Mean nearest-neighbour distance, density of states near the Fermi level and work function for a set of films with (010) faces

I calculated mean nearest-neighbour distance, density of states near the Fermi level and work function for 10 films with (010) faces with PBEsol, using CP2K. The results are collected in the table below.

```
crystal          crystal structure                    film  mean nearest-neighbour distance (Å)  DOS within 0.2 eV of the Fermi level (states/eV per atom)  work function (eV)
Ru2SiGe(010)                Pmn2_1                  11.7 Å                                 2.45                                                      0.639                 4.8
HfTi2CN2(010)                 Immm                   6.6 Å                                 2.12                                                      0.279                 3.1
PdPtSi2(010)                P2_1/m                   7.1 Å                                 2.39                                                      0.373                 4.9
HfTiSi2(010)                     –  8 Å, Hf at the surface                                 2.62                                                      0.657                 3.7
CoAgAs4(010)                P2_1/c                  12.0 Å                                 2.34                                                      0.365                 4.6
Si3Ge4Sn2C(010)               Imm2                   7.9 Å                                 2.34                                                      0.351                 4.5
PtGe2(010)                    Pnnm                   6.2 Å                                 2.49                                                      0.529                 4.4
TiSi(010)                        –  8 Å, Ti at the surface                                 2.62                                                      0.844                 3.7
VSn2(010)                     Fddd                   9.5 Å                                 2.64                                                      0.793                 4.2
LaNiC2(010)                      –   9 Å, C at the surface                                 1.83                                                      0.421                 3.5
```

Of all the crystals, TiSi(010) has the highest density of states near the Fermi level, at 0.844 states/eV per atom, and HfTi2CN2(010) has the lowest, at 0.279 states/eV per atom. As a rule, the mean nearest-neighbour distance is larger where the density of states near the Fermi level is higher, though not in every case. An exception is LaNiC2(010): its density of states near the Fermi level (0.421 states/eV per atom) is higher than that of Si3Ge4Sn2C(010) (0.351 states/eV per atom), yet its mean nearest-neighbour distance (1.83 Å) is smaller than that of Si3Ge4Sn2C(010) (2.34 Å). Averaged over the 3 crystals that contain carbon, the density of states near the Fermi level is 0.350 states/eV per atom, against 0.600 states/eV per atom for the remaining ones.